Computed mean nearest-neighbour distance and formation energy across crystals of space group R3m

This table contains 10 crystals of space group R3m and their mean nearest-neighbour distance and formation energy, each calculated with SevenNet-0 in SevenNet 0.13.0.

```
crystal    mean nearest-neighbour distance (Å)  formation energy (eV/atom)
Si2GeSn                                 2.4770                       0.083
AlGaSbP                                 2.4545                      −0.263
InPbAsSe                                2.7517                      −0.310
Ga3InP4                                 2.4010                      −0.349
TiSn3TeS7                               2.5430                      −0.582
YSc2Ga2N5                               2.2217                      −1.110
Hf2NbN2                                 2.2349                      −1.346
Hf2TiN2                                 2.2063                      −1.505
HfSnPb2O6                               2.1402                      −2.029
ZrTiGe2O6                               1.9574                      −2.335
```

Of the crystals listed, Si2GeSn has the highest formation energy (0.083 eV/atom) and ZrTiGe2O6 the lowest formation energy (−2.335 eV/atom). Crystals with a larger mean nearest-neighbour distance tend to have a higher formation energy.

The tendency does not hold for InPbAsSe and Si2GeSn. Although InPbAsSe has the larger mean nearest-neighbour distance, 2.7517 Å compared with 2.4770 Å, its formation energy of −0.310 eV/atom is lower than the 0.083 eV/atom of Si2GeSn. The tendency also fails for TiSn3TeS7 relative to AlGaSbP. With a larger mean nearest-neighbour distance of 2.5430 Å compared with 2.4545 Å, TiSn3TeS7 nevertheless shows a lower formation energy, −0.582 eV/atom against −0.263 eV/atom. Crystals that contain hafnium, 3 in number, average a formation energy of −1.627 eV/atom. The rest average −0.695 eV/atom. These calculations do not establish whether all of the crystals can be made. Some of them exist only on paper.